Using PET-OMat-S in UPET 0.3.1, we calculated the Young's modulus, Poisson's ratio and volume per atom of 11 crystals of four elements, and the results are listed below.

```
crystal	Young's modulus (GPa)	Poisson's ratio	volume per atom (Å³)
Sc2AlGaN4 (P-1)	320.40	0.232	10.427
La3Al2FeO9 (Cmmm)	277.32	0.216	11.193
YAlIn2N4 (Cmmm)	216.47	0.289	12.264
AlCoNiPt (Pmm2)	192.51	0.322	12.722
Al2Co4Si3Ge (Cm)	210.72	0.282	12.753
TiTaNb2C2 (P3m1)	210.19	0.320	13.943
Hf2TaSiC2 (P3m1)	304.18	0.247	14.013
AlInCoCu (P4mm)	126.01	0.314	14.347
RbTiPBr2 (P-6m2)	27.19	0.371	30.389
Mg3Zn2CdTe6 (P3m1)	38.22	0.326	33.184
Mg3Hg3Te5Se (P3m1)	34.78	0.334	34.406
```

On the whole, Young's modulus and Poisson's ratio pull in opposite directions here: where the Young's modulus is higher, the Poisson's ratio is usually lower. Exceptions exist. Take Sc2AlGaN4: its Young's modulus, 320.40 GPa, is higher than that of La3Al2FeO9, 277.32 GPa. Yet its Poisson's ratio, 0.232, is higher than that of La3Al2FeO9, 0.216.

The 6 crystals that contain aluminium have a mean Poisson's ratio of 0.276. The rest average 0.320. At the top end of the Poisson's ratio range sits RbTiPBr2 with 0.371, and at the bottom end sits La3Al2FeO9 with 0.216.